A table of volume per atom and density for crystals of space group P-6m2 that contain germanium

Using PBEsol in the unnamed plane-wave code, we calculated the volume per atom and density of 10 crystals of space group P-6m2 that contain germanium, and the results are listed below.

| crystal | volume per atom (Å³) | density (g/cm³) |
|---|---|---|
| Co2Ni2SiGe | 10.8 | 8.57 |
| MgCo6Si5Ge | 11.8 | 6.42 |
| ZrCo6Si3Ge3 | 12.3 | 7.78 |
| Co2Pd2SiGe | 12.7 | 9.43 |
| Cr6GeSn | 12.8 | 8.16 |
| Co2Pt2SiGe | 13.0 | 12.97 |
| Pd2Ru2SiGe | 13.7 | 10.42 |
| ZrPd6Si3Ge3 | 15.5 | 8.52 |
| SrGaGe | 24.1 | 5.27 |
| GeSnPb2 | 33.1 | 7.60 |

At the top end of the volume per atom range sits GeSnPb2 with 33.1 Å³, and at the bottom end sits Co2Ni2SiGe with 10.8 Å³. For these crystals, density and volume per atom do not follow each other in any clear way. The density follows from two numbers: mean atomic mass in u over volume per atom in Å³, times 1.6605 to convert to g/cm³. The 7 crystals that contain silicon have a mean volume per atom of 12.8 Å³. The rest average 23.3 Å³. Moving one element down its group gives the series Co2Ni2SiGe 10.8 Å³, Co2Pd2SiGe 12.7 Å³, Co2Pt2SiGe 13.0 Å³. The volume per atom increases at each step.